# Gap between filled and empty levels and maximum atomic spin moment of point defects in crystals that contain boron

The gap between filled and empty levels and maximum atomic spin moment given below for 13 point defects in crystals that contain boron were obtained from r2SCAN+rVV10 calculations performed with the unnamed plane-wave code.

| crystal | crystal structure | defect | gap between filled and empty levels (eV) | max. spin moment of an atom (μB) |
|---|---|---|---|---|
| BP | P6_3/mmc | B vacancy, cell of 47 atoms | 0.00 | 0.221 |
| YAl3B4O12 | R32 | Zn-doped, cell of 40 atoms | 0.00 | 0.132 |
| GaBO3 | R-3c | Zn-doped, cell of 40 atoms | 0.00 | 0.190 |
| SrSnB2O6 | R-3 | In-doped, cell of 40 atoms | 0.00 | 0.061 |
| B | R-3m | Be-doped, cell of 48 atoms | 0.16 | 0.252 |
| AlBN2 | Pmc2_1 | Pb-doped, cell of 32 atoms | 0.41 | 0.193 |
| Mg3BN3 | P6_3/mmc | Ge-doped, cell of 56 atoms | 0.56 | 0.190 |
| B6PN5 | P31m | B vacancy (next to 3 N), cell of 35 atoms | 0.59 | 0.202 |
| AlBO3 | R-3c | Sn-doped, cell of 40 atoms | 0.64 | 0.214 |
| CuBSe2 | I-42d | I-doped, cell of 32 atoms | 0.68 | 0.234 |
| Sc3Al3GaIn4BN12 | P3 | In vacancy (site 3 of 4), cell of 23 atoms | 0.71 | 0.656 |
| BN | P-6m2 | 3.12% C | 1.12 | 0.229 |
| BaGeB2O6 | R-3 | N-doped, cell of 40 atoms | 2.16 | 0.505 |

On the whole, the maximum atomic spin moment tends to be larger where the gap between filled and empty levels is larger. Ge-doped Mg3BN3 and the B vacancy in BP depart from this trend: Ge-doped Mg3BN3 has the larger gap between filled and empty levels (0.56 eV against 0.00 eV), yet its maximum atomic spin moment is smaller (0.190 μB against 0.221 μB).